Calculated densities of states near the Fermi level for 8 crystals of space group P3m1. Method WC, program PySCF. Relaxation was done separately, with rev-vdW-DF2. The mean atomic mass needs no calculation and is given from the formula.

```
crystal      mean atomic mass (u)  DOS within 0.2 eV of the Fermi level (states/eV per atom)
V2Si3Sn2C3                  45.96                                                      0.648
ScGaGe2Te5                  99.77                                                      0.372
Si3Sn2Pb2C3                 77.21                                                      0.323
Zr2Si3Sn2C3                 54.02                                                      0.532
Nb2Si3Sn2C3                 54.35                                                      0.672
ZrWSnSe6                    96.40                                                      0.239
TaMoTe2Se2                 115.01                                                      0.515
Si3Ge2Sn2C3                 50.30                                                      0.167
```

No clear relation between mean atomic mass and density of states near the Fermi level in this table. Nb2Si3Sn2C3 has the highest density of states near the Fermi level in the table, 0.672 states/eV per atom. Si3Ge2Sn2C3 has the lowest, 0.167 states/eV per atom.